This update covers 17 films with (11-20) faces, with the electron affinity, mean nearest-neighbour distance and minimum direct gap of each calculated with PBE in VASP 6.6.1.

| crystal | crystal structure | film | electron affinity (eV) | mean nearest-neighbour distance (Å) | minimum direct gap (eV) |
|---|---|---|---|---|---|
| CsKBr2(11-20) | R-3m | 5.0 Å | 1.581 | 3.244 | 4.1 |
| Ga4InSb5(11-20) | R3m | 4.5 Å | 3.871 | 2.668 | 1.3 |
| NaYbS2(11-20) | R-3m | 5.9 Å | 2.768 | 2.657 | 1.8 |
| Mg4TeSe3(11-20) | R3m | 10.8 Å | 3.503 | 2.577 | 2.2 |
| InP(11-20) | wurtzite | 6.3 Å | 4.167 | 2.550 | 1.5 |
| Cd2SeS(11-20) | R3m | 6.4 Å | 4.183 | 2.546 | 1.6 |
| ZnCdHgSe3(11-20) | P3m1 | 6.4 Å | 4.348 | 2.542 | 1.2 |
| Ga3In2As5(11-20) | R3m | 6.3 Å | 4.519 | 2.517 | 0.7 |
| CdS(11-20) | wurtzite | 6.3 Å | 4.091 | 2.506 | 2.0 |
| ZnSe(11-20) | wurtzite | 8.1 Å | 3.804 | 2.424 | 2.1 |
| ZnPtAs2(11-20) | R3m | 4.1 Å | 4.282 | 2.406 | 0.9 |
| Mg2ZnCdS4(11-20) | P3m1 | 4.0 Å | 3.418 | 2.352 | 3.0 |
| ZnBeSe2(11-20) | P3m1 | 5.8 Å | 3.592 | 2.251 | 2.7 |
| GaInN2(11-20) | P3m1 | 8.5 Å | 4.709 | 1.979 | 0.7 |
| Al2PN(11-20) | P3m1 | 5.2 Å | 3.963 | 1.973 | 1.6 |
| LuAlO3(11-20) | R3c | 5.2 Å | 2.705 | 1.923 | 3.4 |
| GaAl3N4(11-20) | P3m1 | 4.7 Å | 3.659 | 1.843 | 1.7 |

None of the other crystals reaches the electron affinity of GaInN2(11-20), which is 4.709 eV, and none goes below that of CsKBr2(11-20), which is 1.581 eV. As a rough rule here, the larger the electron affinity, the smaller the minimum direct gap.

Compare ZnBeSe2(11-20) with NaYbS2(11-20). The electron affinity is larger for ZnBeSe2(11-20) (3.592 eV against 2.768 eV), but the minimum direct gap of ZnBeSe2(11-20) is larger (2.7 eV against 1.8 eV). The mean electron affinity is 4.316 eV among the 4 crystals that contain indium and 3.531 eV among those that don't.